Computed volumes per atom for crystals of the Cu3Au type

We calculated the volumes per atom of 17 crystals of the Cu3Au type. The method was r2SCAN, and the runs were done in the unnamed plane-wave code. The mean atomic mass needs no calculation of this kind. You can read it off the formula.

| crystal | volume per atom (Å³) | mean atomic mass (u) |
|---|---|---|
| PtW3 | 15.58 | 187 |
| Al3Ir | 14.22 | 68 |
| BaOs3 | 18.06 | 177 |
| TeSe3 | 22.22 | 91 |
| Si3Ge | 15.49 | 39 |
| KBr3 | 29.71 | 70 |
| Ca3S | 30.51 | 38 |
| Ge3S | 19.02 | 62 |
| ZrSb3 | 25.12 | 114 |
| Te3Se | 26.24 | 115 |
| CoSn3 | 21.36 | 104 |
| NaRu3 | 14.35 | 82 |
| AlCu3 | 12.08 | 54 |
| TlBr3 | 30.42 | 111 |
| V3Au | 14.49 | 87 |
| LuPd3 | 16.60 | 124 |
| Ti3Se | 15.69 | 56 |

In the table, Ca3S has the largest volume per atom. That value is 30.51 Å³. At the other end sits AlCu3, with 12.08 Å³. The mean atomic mass and the volume per atom do not track each other here. Knowing one tells you little about the other.